Formation energy, Debye temperature and volume per atom of crystals that contain calcium

The formation energy, Debye temperature and volume per atom of 14 crystals that contain calcium, calculated at the PBE level with VASP, are listed in the table.

<table>
<tr><th>crystal</th><th>structure</th><th>formation energy (eV/atom)</th><th>elastic Debye temperature (K)</th><th>volume per atom (Å³)</th></tr>
<tr><td>Ca3GeN</td><td>Pm-3m</td><td>−0.7367</td><td>410.0</td><td>22.44</td></tr>
<tr><td>BaCaRu2O6</td><td>Fm-3m</td><td>−1.7237</td><td>502.4</td><td>12.63</td></tr>
<tr><td>BaCaHf2O6</td><td>Pmm2</td><td>−3.3527</td><td>438.3</td><td>14.41</td></tr>
<tr><td>CaGe2</td><td>I4/mmm</td><td>−0.3009</td><td>229.9</td><td>22.37</td></tr>
<tr><td>CaRuO3</td><td>cubic perovskite</td><td>−1.6986</td><td>519.7</td><td>12.02</td></tr>
<tr><td>Ca4SO3</td><td>Pm-3m</td><td>−2.5449</td><td>575.6</td><td>16.78</td></tr>
<tr><td>CaSnBi2O6</td><td>R-3</td><td>−1.7148</td><td>326.6</td><td>15.62</td></tr>
<tr><td>CaMgAsI</td><td>Pmm2</td><td>−0.9156</td><td>125.2</td><td>37.31</td></tr>
<tr><td>SrCaSn2O6</td><td>Fm-3m</td><td>−2.1216</td><td>540.3</td><td>13.68</td></tr>
<tr><td>CaPdBr6</td><td>R-3</td><td>−0.9196</td><td>153.5</td><td>30.02</td></tr>
<tr><td>CaCdAsI</td><td>Pmm2</td><td>−0.7662</td><td>113.4</td><td>39.83</td></tr>
<tr><td>Ba3CaBr8</td><td>Pm-3m</td><td>−2.2648</td><td>128.2</td><td>36.90</td></tr>
<tr><td>CaTaO3</td><td>cubic perovskite</td><td>−2.7745</td><td>417.6</td><td>13.05</td></tr>
<tr><td>CsCaIBr2</td><td>Pmma</td><td>−1.9556</td><td>153.8</td><td>41.65</td></tr>
</table>

As a general tendency, crystals whose volume per atom is larger have a lower Debye temperature. One counterexample is found in Ca4SO3, whose volume per atom is larger than that of CaTaO3 (16.78 Å³ against 13.05 Å³) while its Debye temperature is higher (575.6 K against 417.6 K). A further exception was found for SrCaSn2O6 and BaCaRu2O6. The larger volume per atom was obtained for SrCaSn2O6 (13.68 Å³ against 12.63 Å³), yet its Debye temperature (540.3 K) is higher than that of BaCaRu2O6 (502.4 K). The 7 crystals that contain oxygen show a mean Debye temperature of 474.4 K, compared with 187.7 K for the remaining ones. The highest Debye temperature is found for Ca4SO3 (575.6 K), the lowest for CaCdAsI (113.4 K).